# Table of volume per atom and minimum direct gap for crystals that contain lithium

The table lists the volume per atom and minimum direct gap of 9 crystals that contain lithium, all calculated with LDA in Quantum ESPRESSO 7.5.

```json
[
  {"crystal": "LiAlO2 (P4_12_12)", "volume per atom (Å³)": 10.105, "minimum direct gap (eV)": 4.83},
  {"crystal": "NaLiTaNbO6 (R3)", "volume per atom (Å³)": 10.938, "minimum direct gap (eV)": 3.27},
  {"crystal": "Li2TaNbO6 (R-3)", "volume per atom (Å³)": 10.248, "minimum direct gap (eV)": 3.04},
  {"crystal": "LiNbO3 (R-3c)", "volume per atom (Å³)": 10.296, "minimum direct gap (eV)": 2.70},
  {"crystal": "Li2HfMoO6 (R-3)", "volume per atom (Å³)": 10.223, "minimum direct gap (eV)": 2.46},
  {"crystal": "Li3Sb (P6_3/mmc)", "volume per atom (Å³)": 18.318, "minimum direct gap (eV)": 1.92},
  {"crystal": "NaLi2As (Heusler)", "volume per atom (Å³)": 15.409, "minimum direct gap (eV)": 1.81},
  {"crystal": "LiInTe2 (I-42d)", "volume per atom (Å³)": 30.876, "minimum direct gap (eV)": 1.47},
  {"crystal": "Cs2LiSbCl6 (P4/mmm)", "volume per atom (Å³)": 27.518, "minimum direct gap (eV)": 0.29}
]
```

The largest minimum direct gap belongs to LiAlO2 (4.83 eV), the smallest minimum direct gap to Cs2LiSbCl6 (0.29 eV). As a rule, though not without exceptions, a larger volume per atom goes with a smaller minimum direct gap in this table. The tendency does not hold for NaLiTaNbO6 and Li2HfMoO6. The volume per atom of NaLiTaNbO6 is larger (10.938 Å³ against 10.223 Å³), but its minimum direct gap is larger (3.27 eV against 2.46 eV). Averaged over the 5 crystals that contain oxygen, the minimum direct gap is 3.26 eV. For the remaining crystals it is 1.37 eV.